## Tabulated surface energy, work function and density of states near the Fermi level of films that contain cerium

Calculations with PBE in GPAW provided the surface energy, work function and density of states near the Fermi level of 6 films that contain cerium, which are listed in the table below.

| crystal | crystal structure | film | surface energy (J/m²) | work function (eV) | DOS within 0.2 eV of the Fermi level (states/eV per atom) |
|---|---|---|---|---|---|
| CeSn3(111) | Cu3Au type | 10.9 Å | 0.6 | 3.773 | 1.874 |
| LaCeTeO2(100) | I4mm | 4.1 Å | 0.6 | 2.246 | 1.973 |
| CeAsS(100) | P4/nmm | 5.9 Å | 1.0 | 3.869 | 1.450 |
| CeFeSi(100) | P4/nmm | 6.1 Å | 1.4 | 3.176 | 1.410 |
| CeNi2SiGe(100) | I4mm | 4.1 Å | 1.4 | 3.894 | 1.769 |
| CeB6(111) | Pm-3m | 9.5 Å | 1.5 | 3.998 | 0.799 |

The highest density of states near the Fermi level in the table belongs to LaCeTeO2(100) (1.973 states/eV per atom), the lowest to CeB6(111) (0.799 states/eV per atom). A crystal with a higher density of states near the Fermi level usually has a lower surface energy, with some exceptions. CeNi2SiGe(100) and CeAsS(100) run against this tendency. CeNi2SiGe(100) has the higher density of states near the Fermi level of the two (1.769 states/eV per atom and 1.450 states/eV per atom), while its surface energy is higher (1.4 J/m² and 1.0 J/m²).